Below you will find 11 crystals that contain lead. Their effective electron mass, band gap, effective hole mass and mean nearest-neighbour distance were computed with PBEsol in VASP.

| crystal | structure | electron mass (mₑ) | band gap (eV) | hole mass (mₑ) | mean nearest-neighbour distance (Å) |
|---|---|---|---|---|---|
| SnPbBiSbCl2O4 | Amm2 | 0.4 | 1.761 | 1.9 | 2.3780 |
| KPbBr3 | Pnma | 0.6 | 3.251 | 1.8 | 3.0592 |
| ZrGa2PbO6 | R32 | 0.7 | 1.817 | 1.4 | 2.0206 |
| CdGePbS4 | I-4 | 1.1 | 1.964 | 0.9 | 2.3582 |
| Cd3PbS4 | R3m | 0.3 | 1.279 | 0.9 | 2.5596 |
| Cd2PbSe3 | P3m1 | 0.2 | 0.830 | 0.8 | 2.6839 |
| CdPbS2 | R-3m | 0.2 | 0.729 | 0.5 | 2.7795 |
| SnPbS4 | I-4 | 0.2 | 0.844 | 0.4 | 2.4265 |
| CsKPb2Br6 | Amm2 | 0.3 | 1.875 | 0.3 | 3.0844 |
| Ag2PbAsI | P3m1 | 0.1 | 0.337 | 0.2 | 2.7167 |
| Cs2Pb2IBr5 | Cmmm | 0.2 | 1.460 | 0.1 | 3.1327 |

Crystals with a larger effective electron mass tend to have a larger band gap as well, though not in every case. Compare SnPbBiSbCl2O4 with CsKPb2Br6: SnPbBiSbCl2O4 has a larger effective electron mass (0.4 mₑ versus 0.3 mₑ), and still its band gap of 1.761 eV is smaller than the 1.875 eV of CsKPb2Br6. A calculated crystal is not always one that can be made. Some of the crystals here exist only on paper, and calculations like these cannot settle the question.